The following table gives calculated values for 8 crystals of space group P3m1: the elastic constant C44, elastic constant C12 and elastic constant C33, obtained with PET-MAD-S 1.6+D3(BJ) in UPET.

| crystal | C44 (GPa) | C12 (GPa) | C33 (GPa) |
|---|---|---|---|
| NaBiTeSe | 5.47 | 46.1 | 19 |
| Zn2TeSe | 21.79 | 39.4 | 111 |
| Hg2TeS | 10.69 | 39.2 | 84 |
| Zn4Hg4Te5S3 | 15.58 | 37.9 | 102 |
| MgZnAsI | 4.47 | 31.1 | 41 |
| Al8Se7S | 11.71 | 26.4 | 54 |
| ZrHf2Se3S3 | 9.45 | 22.4 | 32 |
| GaInTeSe | 10.01 | 20.8 | 34 |

With 111 GPa, the elastic constant C33 of Zn2TeSe is the highest in the table. The elastic constant C33 of NaBiTeSe, 19 GPa, is the lowest. Crystals with a higher elastic constant C33 tend to have a higher elastic constant C44 as well, though not without exception. An exception can be seen in MgZnAsI and ZrHf2Se3S3. With an elastic constant C33 of 41 GPa against 32 GPa, MgZnAsI has the higher elastic constant C33, and still its elastic constant C44 is lower: 4.47 GPa against 9.45 GPa for ZrHf2Se3S3. If we take only the 3 crystals that contain zinc, the mean elastic constant C33 is 85 GPa. The crystals outside this group give a mean of 45 GPa.